The table lists the maximum gap near the Fermi level and maximum atomic spin moment of 13 point defects in crystals that contain oxygen, all calculated with RPBE in SIESTA 5.4.2. Before these calculations, all structures were relaxed with r2SCAN.

| crystal | crystal structure | defect | max. gap near the Fermi level (eV) | max. spin moment of an atom (μB) |
|---|---|---|---|---|
| SrAu2O4 | I4_1/a | Rb-doped, cell of 28 atoms | 1.335 | 0.082 |
| ScGaCu2O4 | P-3m1 | Cd-doped, cell of 32 atoms | 1.423 | 0.095 |
| LaYTa2O8 | C2 | Cu interstitial, cell of 25 atoms | 1.914 | 0.170 |
| SrLaAlO4 | I4mm | Pb-doped, cell of 35 atoms | 2.074 | 0.261 |
| Mg2TiSiO6 | R3 | Mg-on-Ti antisite, cell of 40 atoms | 3.249 | 0.273 |
| RbNa2BO3 | Pmmn | Ge-doped, cell of 28 atoms | 2.015 | 0.380 |
| La2Ti2O7 | Fd-3m | Li interstitial, cell of 45 atoms | 3.105 | 0.399 |
| GeSnO4 | Pc | Al-doped, cell of 24 atoms | 2.413 | 0.450 |
| SrBiClO2 | Cmcm | 25% Se | 2.851 | 0.459 |
| Ba2LaTaO6 | R-3 | Ta interstitial, cell of 31 atoms | 1.986 | 0.488 |
| Zr2HfTiO8 | I-4 | Hf vacancy, cell of 47 atoms | 2.536 | 0.746 |
| Ge2SnO6 | C2/c | V-doped, cell of 36 atoms | 2.043 | 0.925 |
| NiSbO3 | R3 | Sb-on-Ni antisite (site 1 of 2), cell of 40 atoms | 0.721 | 1.437 |

Across this set, the maximum atomic spin moment does not follow the maximum gap near the Fermi level in any clear way. Of the entries, 3 contain titanium, and their mean maximum gap near the Fermi level is 2.963 eV, compared with 1.877 eV for the remaining crystals.